This table collects calculated values for 13 point defects in crystals that contain germanium. The properties shown are maximum shift of a host atom and defect formation energy, and every value comes from MACE-MPA-0 calculations in MACE 0.3.16.

```
crystal     crystal structure                                                             defect  max. shift of a host atom (Å)  defect formation energy (eV)
SiGe7Sn4                 P3m1                  Si-on-Ge antisite (site 7 of 7), cell of 36 atoms                          0.048                         0.189
GeSb4Te7                P-3m1                         Te vacancy (site 3 of 4), cell of 35 atoms                          0.182                         1.076
Si5Ge2                    R3m                 Ge-on-Si antisite (site 2 of 10), cell of 42 atoms                          0.038                         0.062
Si7Ge3                     Cm                         Ge vacancy (site 3 of 3), cell of 29 atoms                          0.309                         2.603
Co4Si3Ge                   R3                                Ge-on-Si antisite, cell of 32 atoms                          0.045                         0.879
Ti2SiGe                  P2/m                                       Si vacancy, cell of 23 atoms                          0.171                         1.649
Si2Ge3Sn                 P3m1                                       Sn vacancy, cell of 23 atoms                          0.558                         1.137
Ge2SnTe2Se                 Cm                  Te-on-Ge antisite (site 2 of 2), cell of 24 atoms                          0.231                         0.728
Pt2SiGe                Pmc2_1                                Si-on-Ge antisite, cell of 32 atoms                          0.108                        −0.533
Si6Ge5Sn                   Cm                         Si vacancy (site 3 of 6), cell of 23 atoms                          0.509                         1.266
WSiGe                    I4mm                                Si-on-Ge antisite, cell of 27 atoms                          0.045                        −0.645
NiPd2IrGe2             P2_1/m  Pd-on-Ge antisite (next to 3 Ir, 1 Ni and 5 Pd), cell of 24 atoms                          0.325                         1.802
ZrHfGe2O8                 I-4                          O vacancy (site 1 of 2), cell of 23 atoms                          0.285                         4.094
```

Comparing any two crystals in the table, the one with the higher defect formation energy will usually have the larger maximum shift of a host atom too. This is a general pattern rather than a rule without exceptions. One exception is given by the O vacancy in ZrHfGe2O8 and the Sn vacancy in Si2Ge3Sn, with values of defect formation energy of 4.094 eV and 1.137 eV and values of maximum shift of a host atom of 0.285 Å and 0.558 Å. Here the crystal with the higher defect formation energy, the O vacancy in ZrHfGe2O8, has the smaller maximum shift of a host atom. Let us look at one more case that does not follow the pattern. For the Ge-on-Si antisite in Co4Si3Ge the defect formation energy is 0.879 eV and for the Si-on-Ge antisite in Pt2SiGe it is −0.533 eV, so the Ge-on-Si antisite in Co4Si3Ge has the higher defect formation energy. Even so, its maximum shift of a host atom of 0.045 Å is smaller than the value of 0.108 Å for the Si-on-Ge antisite in Pt2SiGe. If we pick out the 9 crystals that contain silicon, their mean defect formation energy comes to 0.734 eV. The others have a mean defect formation energy of 1.925 eV.